### Computed change in volume per atom, distance to the site's neighbours and maximum atomic spin moment across point defects in crystals that contain aluminium

For each of 10 point defects in crystals that contain aluminium, the table gives the change in volume per atom, distance to the site's neighbours and maximum atomic spin moment as calculated with r2SCAN+rVV10 in the unnamed plane-wave code.

| crystal | crystal structure | defect | change in volume (%) | mean distance to neighbours (Å) | max. spin moment of an atom (μB) |
|---|---|---|---|---|---|
| LaYAl2O6 | R32 | Pb-doped, cell of 40 atoms | 5.907 | 2.2131 | 0.15 |
| AlCuO2 | P6_3/mmc | Pd-doped, cell of 32 atoms | 0.653 | 1.9901 | 0.35 |
| YAlO3 | Pnma | 4.17% P | 4.439 | 2.2097 | 0.38 |
| BaAl2O4 | P6_322 | P-doped, cell of 42 atoms | 5.430 | 2.2897 | 0.43 |
| AlNi7 | Fm-3m | Cd-doped, cell of 32 atoms | 1.690 | 2.5448 | 0.80 |
| Al2O3 | R-3c | Ni-doped, cell of 70 atoms | 0.437 | 1.9779 | 2.04 |
| Mn3Al10 | P6_3/mmc | Fe-doped, cell of 26 atoms | −0.460 | 2.6079 | 2.15 |
| AlN | zinc blende | Co-doped, cell of 54 atoms | 0.249 | 1.9379 | 2.72 |
| AlFeCo2 | Heusler | Ge-doped, cell of 32 atoms | 0.210 | 2.4334 | 2.97 |
| MgAl2O4 | Cmcm | Co-doped, cell of 70 atoms | 0.515 | 1.9908 | 2.97 |

Crystals that contain oxygen (6 in the table) average 1.05 μB in maximum atomic spin moment, and the rest 2.16 μB. As a tendency, a larger change in volume per atom goes with a smaller maximum atomic spin moment. For Co-doped MgAl2O4 and Fe-doped Mn3Al10 the order is different: Co-doped MgAl2O4 has the larger change in volume per atom (0.515 % versus −0.460 %), while its maximum atomic spin moment (2.97 μB) is larger than that of Fe-doped Mn3Al10 (2.15 μB). P-doped BaAl2O4 relative to Pd-doped AlCuO2 is a further case. Its change in volume per atom is larger (5.430 % and 0.653 % respectively), whereas its maximum atomic spin moment is larger (0.43 μB and 0.35 μB respectively).